Crystals of space group P6_3/mmc: mean nearest-neighbour distance and density

For 8 crystals of space group P6_3/mmc, the mean nearest-neighbour distance and density were calculated with PET-OMAD-S+D3(BJ). The calculations were run in UPET 0.3.1, and the results are collected in the table below. The mean atomic mass is determined by the formula and does not depend on the calculations.

| crystal | mean atomic mass (u) | mean nearest-neighbour distance (Å) | density (g/cm³) |
|---|---|---|---|
| GeC | 42.32 | 1.85 | 4.091 |
| SiC | 20.05 | 1.78 | 2.158 |
| AlN | 20.49 | 1.90 | 3.545 |
| Ti4AlN3 | 32.56 | 2.14 | 5.055 |
| CsLuS2 | 93.00 | 2.84 | 6.043 |
| Ba3ReH7 | 55.02 | 2.08 | 5.407 |
| SrIn2P2 | 75.84 | 2.67 | 5.091 |
| Ge | 72.63 | 2.43 | 5.445 |

The mean nearest-neighbour distance ranges from 1.78 Å for SiC to 2.84 Å for CsLuS2. Crystals with a higher mean atomic mass tend to have a larger mean nearest-neighbour distance as well. The tendency does not hold for GeC and AlN. Of the two, GeC has the higher mean atomic mass, at 42.32 u compared with 20.49 u. Its mean nearest-neighbour distance, however, is smaller: 1.85 Å compared with 1.90 Å.